Computed volume per atom and density for crystals of space group P4/mbm

The table below holds the volume per atom and density of 12 crystals of space group P4/mbm. All values were calculated with PBE in VASP 6.6.1.

| crystal | volume per atom (Å³) | density (g/cm³) |
|---|---|---|
| K3F2 | 31.5 | 1.64 |
| In | 30.9 | 6.17 |
| Na4AlO | 24.3 | 1.54 |
| Ta2Sn3 | 21.9 | 10.91 |
| Ga2PdS2 | 18.6 | 5.55 |
| Zr3P2 | 17.9 | 6.22 |
| Al3Ni2 | 13.3 | 4.95 |
| YNbN3 | 12.5 | 5.95 |
| Nb2SiO2 | 11.7 | 6.98 |
| Mg2SiN2 | 10.3 | 3.38 |
| Li3H2 | 10.1 | 0.75 |
| B3F2 | 9.7 | 2.41 |

At the extremes of density stand Ta2Sn3 with 10.91 g/cm³ and Li3H2 with 0.75 g/cm³. No clear relation between density and volume per atom emerges from the table.

In g/cm³, density equals 1.6605 times the mean atomic mass in u over the volume per atom in Å³. Although the density of In (6.17 g/cm³) is close to that of Zr3P2 (6.22 g/cm³), their volume per atom differs clearly: 30.9 Å³ against 17.9 Å³. The slightly larger volumes usual for PBE lead to densities slightly below measured ones.